Calculated density and Young's modulus of crystals that contain silicon

Listed here are 6 crystals that contain silicon with their density and Young's modulus. The values come from calculations with PBE, run in GPAW. Volumes from PBE are usually slightly larger than measured ones, which makes the densities slightly too low.

| crystal | structure | density (g/cm³) | Young's modulus (GPa) |
|---|---|---|---|
| TaNiSi | half-Heusler | 9.752 | 192.13 |
| SiGe3Sn2 | P3m1 | 4.917 | 83.25 |
| WSi2 | P6_222 | 9.730 | 362.22 |
| SiGe7 | P-43m | 4.745 | 105.76 |
| Si3Ge | R3m | 3.061 | 142.18 |
| Mg4SiSn | P4/mmm | 2.844 | 79.22 |

In this set the density is highest for TaNiSi (9.752 g/cm³) and lowest for Mg4SiSn (2.844 g/cm³). The density and the Young's modulus mostly rise together in this table. Against the trend, SiGe3Sn2 combines a higher density than Si3Ge (4.917 g/cm³ versus 3.061 g/cm³) with a lower Young's modulus (83.25 GPa versus 142.18 GPa). A mean density of 4.241 g/cm³ holds for the 3 crystals that contain germanium. For the remaining crystals it is 7.442 g/cm³. Close in density at 9.752 g/cm³ and 9.730 g/cm³, TaNiSi and WSi2 stand well apart in Young's modulus, at 192.13 GPa and 362.22 GPa.